Young's modulus, formation energy and elastic constant C11 of crystals that contain nickel

Listed below are Young's modulus, formation energy and elastic constant C11 of 12 crystals that contain nickel. Every value was calculated with PET-OMat-S using UPET.

```
crystal       structure  Young's modulus (GPa)  formation energy (eV/atom)  C11 (GPa)
Ni4Rh              R-3m                  262.6                      0.0524        368
NiRh5             P-6m2                  223.8                      0.0581        379
FeCo4Ni4         I4/mmm                  223.7                     −0.0192        333
CoNiPdPt           P4mm                  215.4                     −0.0353        316
Ni2CuRu           P-6m2                  209.1                      0.1071        310
Co3Ni2Pd2          I4mm                  207.2                      0.0357        313
Fe4Co5Ni         P4/mmm                  180.7                     −0.0220        216
HfNiSi4            R-3m                  166.2                     −0.3508        203
Al6Co2NiIr3       P-3m1                  141.1                     −0.7820        313
NiAg            WC type                  134.6                      0.2829        213
Ga3Fe3Co4Ni2      P-3m1                  124.6                     −0.2123        299
Co3Ni2Cu3         P-6m2                  120.1                      0.3369        235
```

Looking at the Young's modulus alone, the range runs from 120.1 GPa for Co3Ni2Cu3 to 262.6 GPa for Ni4Rh. As a rule, a higher elastic constant C11 goes with a higher Young's modulus in this table. Compare Ga3Fe3Co4Ni2 with HfNiSi4: Ga3Fe3Co4Ni2 has the higher elastic constant C11, 299 GPa against 203 GPa, and still its Young's modulus (124.6 GPa) is lower than that of HfNiSi4 (166.2 GPa).